# Band gap, volume per atom and lattice parameter c for a set of crystals of space group P4/mcc that contain oxygen

Below you will find 6 crystals of space group P4/mcc that contain oxygen, together with their band gap, volume per atom and lattice parameter c. These numbers were calculated using Quantum ESPRESSO and PBEsol.

| crystal | band gap (eV) | volume per atom (Å³) | c (Å) |
|---|---|---|---|
| ZrTiPb2O6 | 2.06 | 12.998 | 8.1823 |
| Sr2ZrTiO6 | 2.65 | 12.754 | 8.1383 |
| Sr2TiSnO6 | 2.71 | 12.489 | 8.0543 |
| Sr2RuSnO6 | 0.00 | 12.614 | 8.0423 |
| Sr2NiWO6 | 0.00 | 11.978 | 8.0133 |
| Sr2TaGaO6 | 3.27 | 12.260 | 7.9848 |

As a rule, crystals with a larger lattice parameter c also have a larger volume per atom, though there are exceptions. Compare Sr2TiSnO6 with Sr2RuSnO6. Although Sr2TiSnO6 has the larger lattice parameter c of the two (8.0543 Å and 8.0423 Å), its volume per atom of 12.489 Å³ is smaller than the 12.614 Å³ of Sr2RuSnO6. The largest lattice parameter c in this table is that of ZrTiPb2O6, 8.1823 Å, while the smallest is that of Sr2TaGaO6, 7.9848 Å.